For 12 sheets that contain gallium, the table gives the layer spacing, mean nearest-neighbour distance and energy above the bulk as calculated in UPET 0.3.1 at the PET-OMat-S+D3(BJ) level.

| crystal | form | layer spacing (Å) | mean nearest-neighbour distance (Å) | energy above the bulk (J/m²) |
|---|---|---|---|---|
| GaInTeSe | 4 layers | 8.2242 | 2.64 | 0.3 |
| GaInSe3 | 2 layers | 9.4931 | 2.51 | 0.4 |
| Ga2In4TeSe5 | 2 layers | 8.2540 | 2.60 | 0.3 |
| GaInTe2 | 3 layers | 8.5013 | 2.70 | 0.3 |
| GaS | 3 layers | 7.6809 | 2.34 | 0.3 |
| Ga2TeS | 2 layers | 7.9663 | 2.48 | 0.3 |
| GaIn5Te3Se3 | 2 layers | 8.4634 | 2.65 | 0.3 |
| GaSe | 4 layers | 7.9719 | 2.46 | 0.3 |
| Ga4Se3S | 2 layers | 7.8730 | 2.43 | 0.3 |
| GaCuBr4 | 3 layers | 6.0911 | 2.54 | 0.3 |
| GaTe | 2 layers | 8.2099 | 2.56 | 0.3 |
| Li3AlGa2S6 | 2 layers | 5.0368 | 2.32 | 0.4 |

GaInSe3 has the largest layer spacing in the table, 9.4931 Å, and Li3AlGa2S6 has the smallest layer spacing, 5.0368 Å. Crystals with a larger layer spacing mostly have a larger mean nearest-neighbour distance as well. GaInSe3 and GaInTeSe go against this tendency. GaInSe3 has the larger layer spacing (9.4931 Å against 8.2242 Å), yet its mean nearest-neighbour distance is smaller: 2.51 Å against 2.64 Å.